Carbon vacancies and their density of states near the Fermi level, maximum shift of a host atom and defect formation energy

For 11 carbon vacancies, the table gives density of states near the Fermi level, maximum shift of a host atom and defect formation energy. The values come from r2SCAN calculations run in the unnamed plane-wave code.

\begin{tabular}{lrrrrr}
\hline
crystal & crystal structure & defect & DOS within 0.4 eV of the Fermi level (states/eV per atom) & max. shift of a host atom (Å) & defect formation energy (eV) \\
\hline
Zr3C2 & R-3c & C vacancy, cell of 29 atoms & 0.6 & 0.11 & 1.75 \\
Zr2SnC & P6\_3/mmc & C vacancy, cell of 31 atoms & 0.4 & 0.08 & 3.36 \\
TiTaNb2C4 & P4mm & C vacancy (next to 5 Nb and 1 Ti), cell of 31 atoms & 0.3 & 0.10 & 0.71 \\
Ti2CN & R-3m & C vacancy, cell of 27 atoms & 0.3 & 0.11 & 1.21 \\
WMo2C3 & P-6m2 & C vacancy (next to 6 Mo), cell of 23 atoms & 0.3 & 0.03 & 2.63 \\
HfTa2NbC4 & C2/m & C vacancy (next to 1 Hf, 2 Nb and 3 Ta), cell of 31 atoms & 0.3 & 0.12 & 0.77 \\
ZrTa4C5 & C2/m & C vacancy (next to 5 Ta and 1 Zr), cell of 29 atoms & 0.3 & 0.12 & 0.86 \\
Zr2Ta5C7 & C2/m & C vacancy (site 3 of 4), cell of 27 atoms & 0.3 & 0.13 & 0.78 \\
TaSi3C4 & Cm & C vacancy (site 3 of 4), cell of 23 atoms & 0.3 & 1.53 & -1.10 \\
GeSn2C & P-4m2 & C vacancy, cell of 31 atoms & 0.2 & 0.27 & -1.37 \\
Zr3HfC4 & Pm-3m & C vacancy (next to 2 Hf and 4 Zr), cell of 31 atoms & 0.2 & 0.10 & 1.50 \\
\hline
\end{tabular}

Crystals with a larger maximum shift of a host atom mostly have a lower defect formation energy. The trend does not hold for the C vacancy in ZrTa4C5 and the C vacancy in TiTaNb2C4. Although the maximum shift of a host atom of the C vacancy in ZrTa4C5 is larger (0.12 Å versus 0.10 Å), its defect formation energy is higher (0.86 eV versus 0.71 eV). Of all entries, the C vacancy in Zr2SnC has the highest defect formation energy (3.36 eV) and the C vacancy in GeSn2C the lowest (-1.37 eV). The energies assume neutral defects and atoms exchanged with the pure elements.